**Crystals of two elements and their effective hole mass and band gap**

The calculations used r2SCAN in VASP and cover 12 crystals of two elements. For each, the table gives the effective hole mass and band gap. The crystal structures had been relaxed beforehand with a different method, PBEsol.

<table>
<tr><th>crystal</th><th>hole mass (mₑ)</th><th>band gap (eV)</th></tr>
<tr><td>Si3Ge7 (R3m)</td><td>0.12</td><td>0.67</td></tr>
<tr><td>Si7Ge5 (Pmm2)</td><td>0.17</td><td>0.65</td></tr>
<tr><td>Si5Sn (C2/m)</td><td>0.19</td><td>0.49</td></tr>
<tr><td>BAs (zinc blende)</td><td>0.22</td><td>1.37</td></tr>
<tr><td>ZnSe (R3m)</td><td>0.30</td><td>1.95</td></tr>
<tr><td>BN (zinc blende)</td><td>0.50</td><td>4.98</td></tr>
<tr><td>Al4C3 (R-3m)</td><td>0.74</td><td>1.68</td></tr>
<tr><td>Sc2O3 (P-3m1)</td><td>0.84</td><td>3.98</td></tr>
<tr><td>Y2O3 (P-3m1)</td><td>0.93</td><td>4.74</td></tr>
<tr><td>Gd2O3 (P-3m1)</td><td>1.02</td><td>4.15</td></tr>
<tr><td>Ga2O3 (R-3c)</td><td>1.38</td><td>3.43</td></tr>
<tr><td>SiO2 (Fddd)</td><td>2.42</td><td>6.31</td></tr>
</table>

In most cases, the crystals with the larger effective hole mass also have the larger band gap. Ga2O3 and BN run against this tendency. Ga2O3 has the larger effective hole mass of the two (1.38 mₑ against 0.50 mₑ), yet its band gap is smaller (3.43 eV against 4.98 eV).

Another counterexample is Si5Sn. Although its effective hole mass (0.19 mₑ) is larger than that of Si3Ge7 (0.12 mₑ), its band gap (0.49 eV) is smaller than that of Si3Ge7 (0.67 eV). SiO2 shows the largest effective hole mass, 2.42 mₑ. At the other end, Si3Ge7 has the smallest effective hole mass, 0.12 mₑ.